Point defects in crystals that contain tellurium with their calculated outward shift of the neighbours and defect formation energy

The outward shift of the neighbours and defect formation energy of 6 point defects in crystals that contain tellurium are collected here. Each value is the result of a calculation with PBE+D3 in CP2K 2026.2.

| crystal | crystal structure | defect | mean outward shift of neighbours (Å) | defect formation energy (eV) |
|---|---|---|---|---|
| BiSbTe3 | – | Bi vacancy, sheet, cell of 19 atoms | 0.23 | 2.294 |
| Sn2TeS3 | P3m1 | S vacancy (site 1 of 3), cell of 23 atoms | 0.04 | 1.567 |
| BiSb3Te6 | R3m | Sb vacancy (site 1 of 3), cell of 29 atoms | -0.03 | 1.853 |
| In2TeC | R3m | In-on-Te antisite, −1% biaxial strain in the (0001) plane, cell of 28 atoms | -0.15 | 1.284 |
| Te2Se7 | P1 | Te vacancy (site 1 of 2), cell of 35 atoms | -0.17 | 1.269 |
| Cd2TeSe | P-4m2 | Te vacancy, cell of 31 atoms | -0.25 | 2.494 |

The Te vacancy in Cd2TeSe has the highest defect formation energy in the table, 2.494 eV. The lowest defect formation energy belongs to the Te vacancy in Te2Se7, at 1.269 eV. No clear trend links the defect formation energies to the outward shifts of the neighbours in these data.